Change in volume per atom and distance to the site's neighbours of silicon-doped crystals that contain arsenic

Below are change in volume per atom and distance to the site's neighbours for 17 silicon-doped crystals that contain arsenic. These are calculated values, obtained with MACE-MPA-0 in MACE.

| crystal | crystal structure | defect | change in volume (%) | mean distance to neighbours (Å) |
|---|---|---|---|---|
| AlGa2AsN2 | P3m1 | Si-doped, cell of 24 atoms | 6.346 | 2.31 |
| BaMn2As2 | I4/mmm | Si-doped, cell of 25 atoms | -0.298 | 2.35 |
| Ga2In2AsP3 | R3m | Si-doped, cell of 32 atoms | -0.510 | 2.35 |
| Al4Ga2As3P3 | P3m1 | Si-doped, cell of 48 atoms | -0.661 | 2.36 |
| Ga2AsP | R3m | Si-doped, cell of 32 atoms | -0.115 | 2.38 |
| Al6GaAs2P5 | R3m | Si-doped, cell of 42 atoms | 0.179 | 2.42 |
| GaAs | wurtzite | Si-doped, cell of 36 atoms | -0.881 | 2.42 |
| Al4Ga4As5P3 | Pm | Si-doped, cell of 32 atoms | 1.000 | 2.43 |
| GaInAsP | P3m1 | Si-doped, cell of 36 atoms | -0.676 | 2.44 |
| Al2GaBAs4 | Pm | Si-doped, cell of 32 atoms | 1.781 | 2.45 |
| Al5Sb4As | R3m | Si-doped, cell of 40 atoms | -1.163 | 2.46 |
| Al3InAs4 | P-43m | Si-doped, cell of 32 atoms | 0.283 | 2.47 |
| AlInAsP | P3m1 | Si-doped, cell of 36 atoms | 0.068 | 2.50 |
| AlIn2As3 | I-4m2 | Si-doped, cell of 30 atoms | 0.057 | 2.52 |
| AlIn5As6 | Cm | Si-doped, cell of 24 atoms | -0.231 | 2.55 |
| AlAs | NiAs type | Si-doped, cell of 36 atoms | -0.197 | 2.61 |
| SrIn2As2 | P6_3/mmc | Si-doped, cell of 30 atoms | -0.380 | 2.65 |

For these crystals, the distance to the site's neighbours and the change in volume per atom appear unrelated. The largest distance to the site's neighbours is found for Si-doped SrIn2As2, with 2.65 Å. The smallest is found for Si-doped AlGa2AsN2, with 2.31 Å.